## Crystals of four elements: mean nearest-neighbour distance, density and formation energy

For 9 crystals of four elements, the mean nearest-neighbour distance, density and formation energy given here were computed with PBEsol, using the unnamed plane-wave code. The mean atomic mass needs no calculation of this kind, since it is fixed by the formula of each crystal.

| crystal | mean nearest-neighbour distance (Å) | mean atomic mass (u) | density (g/cm³) | formation energy (eV/atom) |
|---|---|---|---|---|
| LiNb2AgO6 (R3) | 1.9595 | 40 | 5.7 | −2.24 |
| Sr2TiPtO6 (I4/m) | 2.0732 | 51 | 7.2 | −2.44 |
| Ge8Te4SeS3 (R-3m) | 2.7758 | 79 | 5.8 | −0.15 |
| ZrHf5CN5 (Cm) | 2.2449 | 89 | 12.7 | −1.77 |
| Zn3Hg3Se2S4 (P1) | 2.3946 | 90 | 6.5 | −0.47 |
| ZnAu2SnSe4 (Ama2) | 2.4862 | 112 | 7.2 | −0.17 |
| Ga2Tl2TeSe3 (Fmm2) | 2.6670 | 114 | 7.2 | −0.47 |
| TaNbRu3W (P4mm) | 2.6805 | 127 | 13.8 | −0.09 |
| GeBiSbTe4 (I-4m2) | 2.9851 | 131 | 6.8 | −0.02 |

- The largest mean nearest-neighbour distance in the set belongs to GeBiSbTe4 (2.9851 Å), and the smallest belongs to LiNb2AgO6 (1.9595 Å).
- Crystals with a higher formation energy tend to have a larger mean nearest-neighbour distance as well, though the trend is not strict.
- Not every pair follows it, however. For LiNb2AgO6 the formation energy is −2.24 eV/atom and for Sr2TiPtO6 it is −2.44 eV/atom, so LiNb2AgO6 has the higher formation energy, but its mean nearest-neighbour distance of 1.9595 Å is smaller than the 2.0732 Å found for Sr2TiPtO6.